Results for crystals of four elements: band gaps

The following table holds band gaps of 9 crystals of four elements, as computed with TPSS in VASP. We take structures that were relaxed beforehand with LDA, not with the method of these calculations. The mean atomic mass is not a calculated result. It follows directly from the formula.

| crystal | structure | mean atomic mass (u) | band gap (eV) |
|---|---|---|---|
| BaSr2Ti3O9 | P-3m1 | 40 | 1.96 |
| Ba2TaSbO6 | Fm-3m | 67 | 1.62 |
| BaCdPF | P4/nmm | 75 | 1.22 |
| PdPtSe2S2 | P2_1/c | 87 | 0.42 |
| BaCdSbF | P4/nmm | 98 | 0.34 |
| Sc4CdSnC2 | P-6m2 | 54 | 0.00 |
| LiAlPbBi2 | Pmmm | 132 | 0.00 |
| Ti4CdSnC2 | P-6m2 | 56 | 0.00 |
| Sr2HfNbO6 | P4/mmm | 54 | 0.00 |

We split the table: 4 crystals contain barium and average 1.28 eV for the band gap, the remaining ones 0.08 eV. We find no clear link between the mean atomic mass and the band gap for these crystals.